### Values of volume per atom, c-axis Drude plasma energy and phonon-limited resistivity at 300 K obtained for crystals that contain nickel

The table below lists the volume per atom, c-axis Drude plasma energy and phonon-limited resistivity at 300 K of 10 crystals that contain nickel, as calculated with r2SCAN in the unnamed plane-wave code.

| crystal | structure | volume per atom (Å³) | c-axis Drude plasma energy (eV) | resistivity from phonons at 300 K (μΩ cm) |
|---|---|---|---|---|
| In2Ni3Sn | P6/mmm | 16.97 | 7.093 | 9 |
| NiRuSi2 | P4mm | 12.23 | 3.617 | 49 |
| In2Ni2Au | P3m1 | 16.85 | 4.190 | 10 |
| NiSn | NiAs type | 17.00 | 5.436 | 6 |
| Ni2Pt2SiGe | P4mm | 13.11 | 3.238 | 11 |
| Ni3AuSn2 | P6/mmm | 16.62 | 6.294 | 10 |
| AlNiCu2 | P4/mmm | 11.62 | 5.526 | 7 |
| Ni4Mo | I4/m | 11.33 | 3.799 | 34 |
| InNi3Sn2 | P6/mmm | 17.00 | 6.417 | 8 |
| NiTeSe | P3m1 | 20.69 | 4.253 | 24 |

- No crystal in the table exceeded NiRuSi2 in phonon-limited resistivity at 300 K (49 μΩ cm), and none fell below NiSn (6 μΩ cm).
- On the whole, where the c-axis Drude plasma energy was higher, the phonon-limited resistivity at 300 K was lower.
- This tendency did not hold for In2Ni3Sn and NiSn. Although In2Ni3Sn had the higher c-axis Drude plasma energy (7.093 eV against 5.436 eV), its phonon-limited resistivity at 300 K of 9 μΩ cm was higher than the 6 μΩ cm of NiSn.
- A further exception was Ni4Mo: its c-axis Drude plasma energy of 3.799 eV was higher than that of Ni2Pt2SiGe (3.238 eV), yet its phonon-limited resistivity at 300 K (34 μΩ cm) was higher than the 11 μΩ cm found for Ni2Pt2SiGe.